**Table of density, volume per atom and formation energy for crystals that contain cobalt**

For 8 crystals that contain cobalt I have put together the density, volume per atom and formation energy below. None of these numbers are measured. They come from PBE calculations run in VASP 6.6.1. Unlike the other columns, the mean atomic mass is simply worked out from the formula and is not a computed result.

```
crystal	structure	density (g/cm³)	volume per atom (Å³)	mean atomic mass (u)	formation energy (eV/atom)
MnFeCo2Ni4	Pmm2	8.6	11.245	57.9	-0.0517
Mn2Fe4CoNi	Pmmm	8.1	11.599	56.4	0.0401
Al2CoRh	Imm2	7.1	12.618	54.0	-0.8227
CoNiSi4	C2/m	4.9	12.983	38.3	-0.4469
CoNiCu4Sn2	C2/m	9.1	13.888	76.2	0.0039
CoNi2Pt2Si4	P3m1	8.7	14.356	75.4	-0.3274
Zr7Co6	R-3m	7.8	16.316	76.3	-0.2574
CoCuSn2	Pmn2_1	8.7	17.207	90.0	0.0345
```

On the whole, the volume per atom goes up with the mean atomic mass: where the mean atomic mass is higher, the volume per atom is mostly larger too. The tendency does not hold for MnFeCo2Ni4 and CoNiSi4. Although MnFeCo2Ni4 has a higher mean atomic mass (57.9 u against 38.3 u), its volume per atom (11.245 Å³) is smaller than that of CoNiSi4 (12.983 Å³).

Of the crystals in the table, CoCuSn2 has the largest volume per atom (17.207 Å³) and MnFeCo2Ni4 the smallest volume per atom (11.245 Å³). The 5 crystals that contain nickel have a mean volume per atom of 12.814 Å³, the others one of 15.380 Å³.